## Results for crystals of space group P-3m1 that contain nitrogen: density, lattice parameter a, elastic constant C12 and band gap

For 6 crystals of space group P-3m1 that contain nitrogen, the table gives the density, lattice parameter a, elastic constant C12 and band gap, all calculated in VASP 6.6.1 at the PBE level.

| crystal | density (g/cm³) | a (Å) | C12 (GPa) | band gap (eV) |
|---|---|---|---|---|
| CaMg2N2 | 2.894 | 3.5554 | 60.1 | 2.012 |
| SrMg2N2 | 3.717 | 3.6395 | 47.1 | 1.700 |
| YGa2N3 | 6.542 | 3.2195 | 123.2 | 1.131 |
| Y2AlN3 | 5.405 | 3.3137 | 132.2 | 0.503 |
| LaIn2N3 | 7.674 | 3.5223 | 98.3 | 0.236 |
| Zn2PbN2 | 8.497 | 3.5461 | 68.4 | 0.000 |

Crystals with a larger lattice parameter a tend to have a lower elastic constant C12. Y2AlN3 doesn't follow this tendency: its lattice parameter a is larger than that of YGa2N3 (3.3137 Å against 3.2195 Å), yet its elastic constant C12 is higher (132.2 GPa against 123.2 GPa). Y2AlN3 comes out on top for elastic constant C12 with 132.2 GPa, while SrMg2N2 sits at the bottom with 47.1 GPa.

Band gaps calculated with PBE are usually smaller than measured ones.